Crystals that contain nickel compared by density, formation energy and density of states near the Fermi level

Listed below are density, formation energy and density of states near the Fermi level of 15 crystals that contain nickel. Every value was calculated with LDA using VASP 6.6.1.

```
crystal     structure  density (g/cm³)  formation energy (eV/atom)  DOS within 0.2 eV of the Fermi level (states/eV per atom)
Co4Ni3Cu         Pmmm             9.72                      0.0666                                                       1.25
CoNiSiGe       Pmc2_1             7.55                     -0.4973                                                       0.35
CoNi2Si6         Immm             5.08                     -0.5495                                                       0.14
Cs2NiAsI         Ima2             5.02                     -0.6197                                                       0.64
Al3NiPd          P3m1             5.70                     -0.7235                                                       0.24
CoNiRuSi6        P3m1             5.41                     -0.4828                                                       0.34
CrNi4            I4/m             9.42                     -0.0440                                                       1.21
TiFeNi4Pt2       Pmmm            12.68                     -0.4016                                                       0.68
NiAu2Sn       Heusler            14.72                      0.0334                                                       0.54
CoNiPtSi6        Imm2             6.56                     -0.5407                                                       0.15
TaCo4Ni2Mo       Amm2            11.75                     -0.2598                                                       0.87
Ni2SiGe          P2_1             7.77                     -0.3523                                                       0.34
ZrNiGe         P6_3mc             8.08                     -0.8697                                                       0.26
CoNiGe4          R-3m             7.83                     -0.2554                                                       0.33
NiPtSi2          P4mm            10.08                     -0.5607                                                       0.25
```

As a rule, a higher density of states near the Fermi level goes with a higher formation energy in this table. Cs2NiAsI runs against this: its density of states near the Fermi level is higher than that of CoNiGe4 (0.64 states/eV per atom against 0.33 states/eV per atom), yet its formation energy, -0.6197 eV/atom, is lower than the -0.2554 eV/atom of CoNiGe4. With 0.0666 eV/atom, Co4Ni3Cu has the highest formation energy in the table, while ZrNiGe has the lowest, -0.8697 eV/atom.